**Table of mean nearest-neighbour distance and layer spacing for sheets that contain tellurium**

This table collects our LDA results for the mean nearest-neighbour distance and layer spacing of 10 sheets that contain tellurium. We run all calculations in CP2K.

| crystal | form | mean nearest-neighbour distance (Å) | layer spacing (Å) |
|---|---|---|---|
| Mo4Te2SeS5 | 2 layers | 2.44 | 6.481 |
| CuTe | 4 layers | 2.58 | 7.023 |
| Ga2TeSe | 3 layers | 2.48 | 8.031 |
| GaInTeSe | 3 layers | 2.61 | 8.231 |
| ZnPbTe2 | 3 layers | 2.71 | 8.334 |
| GaSbTe3 | 3 layers | 2.88 | 9.746 |
| InSbTe3 | 3 layers | 2.96 | 9.773 |
| ZrTiTe2N | 2 layers | 2.46 | 9.962 |
| PbBi2Te4 | 2 layers | 3.09 | 13.777 |
| GeBi2Te4 | turned 180°, Te over Bi | 2.99 | 13.933 |

Crystals with a larger layer spacing mostly have a larger mean nearest-neighbour distance as well. ZrTiTe2N and GaInTeSe go against this tendency. The layer spacing of ZrTiTe2N is larger (9.962 Å against 8.231 Å), yet its mean nearest-neighbour distance is smaller (2.46 Å against 2.61 Å).